Crystals with the wurtzite structure and their calculated density, lattice parameter c and volume per atom

Listed in this table are 10 crystals with the wurtzite structure, together with their density, lattice parameter c and volume per atom. All values were calculated with CHGNet 0.3.0+D3(BJ) using the chgnet package.

```
crystal  density (g/cm³)   c (Å)  volume per atom (Å³)
AlSb                4.29  7.2480                  28.8
CuI                 5.94  7.0883                  26.6
HgS                 7.41  6.9332                  26.1
InP                 4.82  6.8079                  25.1
CuBr                5.44  6.5197                  21.9
ZnS                 4.14  6.2387                  19.5
InN                 6.83  5.7495                  15.7
GaN                 6.06  5.1777                  11.5
AlN                 3.27  4.9663                  10.4
BN                  3.50  4.2005                   5.9
```

The lattice parameter c ranges from 4.2005 Å for BN to 7.2480 Å for AlSb. When the crystals are sorted by lattice parameter c, they appear in exactly the same order as when sorted by volume per atom, without exception. The 4 crystals that contain nitrogen have a mean lattice parameter c of 5.0235 Å, while the remaining crystals have a mean of 6.8060 Å. Down one group of the periodic table, with all other elements unchanged, the lattice parameter c rises steadily: BN 4.2005 Å, AlN 4.9663 Å, GaN 5.1777 Å, InN 5.7495 Å.